Calculated shear modulus and density for crystals of three elements

The table below lists 17 crystals of three elements with their shear modulus and density, all calculated with SevenNet-l3i5 in SevenNet 0.13.0.

```
crystal   structure  shear modulus (GPa)  density (g/cm³)
W2MoC3           Cm                  175             13.1
TaNbC2         C2/m                  162             10.9
ReMoO6       P4/mmm                  107              5.7
Co5NiRu          Cm                   89              9.7
Hf4Ti4C5       C2/m                   80              8.8
TiTaO4       Pmn2_1                   77              7.0
Ti2GaSi      Pmc2_1                   67              5.1
NiPdPt2        Pmmm                   57             15.9
V6NiSi         Pm-3                   56              6.4
ZrNiP         P-62m                   47              6.9
Ir8Si7Ge         R3                   35             13.7
AlCuRu2       I-4m2                   34              8.9
Nb2CO          R-3m                   29              7.7
Cd4PbS5        C2/m                   27              6.2
PdPtGe2      Pmn2_1                   25             11.0
Ni5CuSn6      P-3m1                   22              8.4
Cd6Se5S          R3                   14              5.2
```

We find no clear connection between the shear modulus and the density in these crystals. NiPdPt2 has the highest density of the table, 15.9 g/cm³. At the other end is Ti2GaSi, with 5.1 g/cm³.